## Ionisation energy and minimum direct gap of films that contain aluminium from calculation

The table lists 16 films that contain aluminium with their ionisation energy and minimum direct gap, calculated with r2SCAN+D3(BJ) in VASP 6.6.1. The structures used here had first been relaxed with PBEsol.

| crystal | crystal structure | film | ionisation energy (eV) | minimum direct gap (eV) |
|---|---|---|---|---|
| AlGaO3(100) | – | 12 Å, Al at the surface | 7.137 | 3.9 |
| AlGa2InO6(100) | – | 12 Å, In at the surface | 6.864 | 3.0 |
| AlP(110) | zinc blende | 11.6 Å | 6.020 | 2.0 |
| AlN(10-10) | wurtzite | 8.1 Å | 5.870 | 3.1 |
| AlAs(11-20) | wurtzite | 8.0 Å | 5.812 | 2.0 |
| Al3As2P(11-20) | P3m1 | 9.9 Å | 5.724 | 1.3 |
| Al2InAsP2(100) | Imm2 | 8.0 Å | 5.701 | 1.9 |
| Al2Ga2InP5(100) | I-4m2 | 7.8 Å | 5.573 | 1.8 |
| Al2SbP(11-20) | P3m1 | 8.2 Å | 5.331 | 1.5 |
| Al3GaSb4(11-20) | R3m | 4.4 Å | 5.261 | 1.7 |
| Al2InSbAs2(100) | Imm2 | 8.4 Å | 5.223 | 1.4 |
| Al5Sb4As(11-20) | R3m | 8.6 Å | 5.182 | 1.4 |
| Al7Sb2As5(110) | – | 14 Å, Sb at the surface | 4.957 | 1.2 |
| Al4C3(11-20) | R-3m | 6.7 Å | 4.894 | 1.9 |
| Al2BAs3(010) | – | 11 Å, As at the surface | 4.837 | 1.1 |
| Al2CS(11-20) | P3m1 | 8.6 Å | 4.836 | 1.7 |

Crystals with a higher ionisation energy mostly have a larger minimum direct gap as well. Al3As2P(11-20) and Al4C3(11-20) go against this tendency: Al3As2P(11-20) has the higher ionisation energy (5.724 eV against 4.894 eV), yet its minimum direct gap, 1.3 eV, is smaller than that of Al4C3(11-20), 1.9 eV. AlGaO3(100) has the highest ionisation energy in the table, 7.137 eV, and Al2CS(11-20) the lowest, 4.836 eV.